The table below gives the density of states near the Fermi level and maximum atomic spin moment of 7 point defects in crystals that contain gallium, calculated with PBEsol in VASP.

```json
[
  {"crystal": "V6GaGe", "crystal structure": "Pm-3", "defect": "Ge vacancy, cell of 31 atoms", "DOS within 0.4 eV of the Fermi level (states/eV per atom)": 1.4, "max. spin moment of an atom (μB)": 0.00},
  {"crystal": "AlGaFe3", "crystal structure": "R-3m", "defect": "25% Cd", "DOS within 0.4 eV of the Fermi level (states/eV per atom)": 0.8, "max. spin moment of an atom (μB)": 1.97},
  {"crystal": "MnGaCo2", "crystal structure": "Heusler", "defect": "Al-doped, cell of 32 atoms", "DOS within 0.4 eV of the Fermi level (states/eV per atom)": 0.7, "max. spin moment of an atom (μB)": 2.69},
  {"crystal": "GaFe3", "crystal structure": "Cu3Au type", "defect": "12.5% Zn", "DOS within 0.4 eV of the Fermi level (states/eV per atom)": 0.7, "max. spin moment of an atom (μB)": 2.32},
  {"crystal": "ZrGaCo2", "crystal structure": "Heusler", "defect": "Pb-doped, cell of 32 atoms", "DOS within 0.4 eV of the Fermi level (states/eV per atom)": 0.6, "max. spin moment of an atom (μB)": 0.69},
  {"crystal": "Ga2FeTe4", "crystal structure": "P-42m", "defect": "Ga vacancy, cell of 27 atoms", "DOS within 0.4 eV of the Fermi level (states/eV per atom)": 0.6, "max. spin moment of an atom (μB)": 2.93},
  {"crystal": "Ga3SbS4", "crystal structure": "I4/mmm", "defect": "Mn-doped, cell of 32 atoms", "DOS within 0.4 eV of the Fermi level (states/eV per atom)": 0.4, "max. spin moment of an atom (μB)": 3.68}
]
```

Taken as a whole, the table suggests that a smaller maximum atomic spin moment usually accompanies a higher density of states near the Fermi level. Al-doped MnGaCo2 and Pb-doped ZrGaCo2 illustrate an exception: the density of states near the Fermi level of Al-doped MnGaCo2 (0.7 states/eV per atom) is higher than that of Pb-doped ZrGaCo2 (0.6 states/eV per atom), but the maximum atomic spin moment of Al-doped MnGaCo2 (2.69 μB) is larger than that of Pb-doped ZrGaCo2 (0.69 μB). Of the crystals listed, the Ge vacancy in V6GaGe has the highest density of states near the Fermi level, at 1.4 states/eV per atom, and Mn-doped Ga3SbS4 the lowest density of states near the Fermi level, at 0.4 states/eV per atom.